Computed density and elastic constant C13 of crystals of three elements

The following values are calculated, not measured: density and elastic constant C13 for 11 crystals of three elements, obtained with MACE-MPA-0 in MACE 0.3.16.

| crystal | structure | density (g/cm³) | C13 (GPa) |
|---|---|---|---|
| CaTeO4 | P6_222 | 3.4 | 29 |
| Cs4SeS | R-3m | 3.7 | 12 |
| ZnCu3S4 | P3m1 | 4.3 | 48 |
| Ba3Te2Se | P-6m2 | 4.9 | 18 |
| TiMoN | R3m | 7.3 | 151 |
| NiPdSn4 | P4/mmm | 7.9 | 51 |
| Nb3W2Si3 | P6_3/mcm | 9.7 | 121 |
| MgBe4Au3 | R3 | 10.3 | 102 |
| TaVC | P-3m1 | 10.8 | 173 |
| GdPtSn2 | P4/mmm | 10.8 | 66 |
| Fe5Pd3Pt2 | R-3m | 11.4 | 88 |

There is a general tendency for the elastic constant C13 to be higher in crystals whose density is higher, with some departures. One departure from the trend: GdPtSn2 has a higher density than TiMoN (10.8 g/cm³ versus 7.3 g/cm³), while its elastic constant C13 is lower (66 GPa versus 151 GPa).

The same departure from the tendency appears for Fe5Pd3Pt2 and Nb3W2Si3. Although Fe5Pd3Pt2 has the higher density of the two (11.4 g/cm³ versus 9.7 g/cm³), its elastic constant C13 is lower: 88 GPa against 121 GPa. CaTeO4 shows the lowest density (3.4 g/cm³), and Fe5Pd3Pt2 the highest (11.4 g/cm³).